Computed basal-plane phonon-limited resistivity at 300 K and basal-plane Drude plasma energy of crystals of space group I4_1/amd

Here are the calculated basal-plane phonon-limited resistivity at 300 K and basal-plane Drude plasma energy for 11 crystals of space group I4_1/amd, obtained with r2SCAN in the unnamed code.

```json
[
  {"crystal": "Sn", "basal-plane phonon-limited resistivity at 300 K (μΩ cm)": 9.40, "basal-plane Drude plasma energy (eV)": 9.31},
  {"crystal": "TiAl", "basal-plane phonon-limited resistivity at 300 K (μΩ cm)": 28.89, "basal-plane Drude plasma energy (eV)": 2.75},
  {"crystal": "LaGa2", "basal-plane phonon-limited resistivity at 300 K (μΩ cm)": 67.12, "basal-plane Drude plasma energy (eV)": 3.90},
  {"crystal": "NbAl", "basal-plane phonon-limited resistivity at 300 K (μΩ cm)": 31.64, "basal-plane Drude plasma energy (eV)": 3.79},
  {"crystal": "NbB2", "basal-plane phonon-limited resistivity at 300 K (μΩ cm)": 9.20, "basal-plane Drude plasma energy (eV)": 8.36},
  {"crystal": "Sc2O", "basal-plane phonon-limited resistivity at 300 K (μΩ cm)": 63.91, "basal-plane Drude plasma energy (eV)": 2.29},
  {"crystal": "LaSi2", "basal-plane phonon-limited resistivity at 300 K (μΩ cm)": 20.29, "basal-plane Drude plasma energy (eV)": 5.04},
  {"crystal": "MoB2", "basal-plane phonon-limited resistivity at 300 K (μΩ cm)": 27.02, "basal-plane Drude plasma energy (eV)": 7.97},
  {"crystal": "TaB2", "basal-plane phonon-limited resistivity at 300 K (μΩ cm)": 8.88, "basal-plane Drude plasma energy (eV)": 9.10},
  {"crystal": "Sc2N", "basal-plane phonon-limited resistivity at 300 K (μΩ cm)": 111.34, "basal-plane Drude plasma energy (eV)": 2.24},
  {"crystal": "Si", "basal-plane phonon-limited resistivity at 300 K (μΩ cm)": 6.90, "basal-plane Drude plasma energy (eV)": 10.47}
]
```

The basal-plane phonon-limited resistivity at 300 K ranges from 6.90 μΩ cm for Si to 111.34 μΩ cm for Sc2N. On the whole, the basal-plane Drude plasma energy is lower where the basal-plane phonon-limited resistivity at 300 K is higher. Compare LaGa2 with TiAl: basal-plane phonon-limited resistivity at 300 K 67.12 μΩ cm against 28.89 μΩ cm, basal-plane Drude plasma energy 3.90 eV against 2.75 eV. The basal-plane phonon-limited resistivity at 300 K of LaGa2 is higher, and still its basal-plane Drude plasma energy is higher.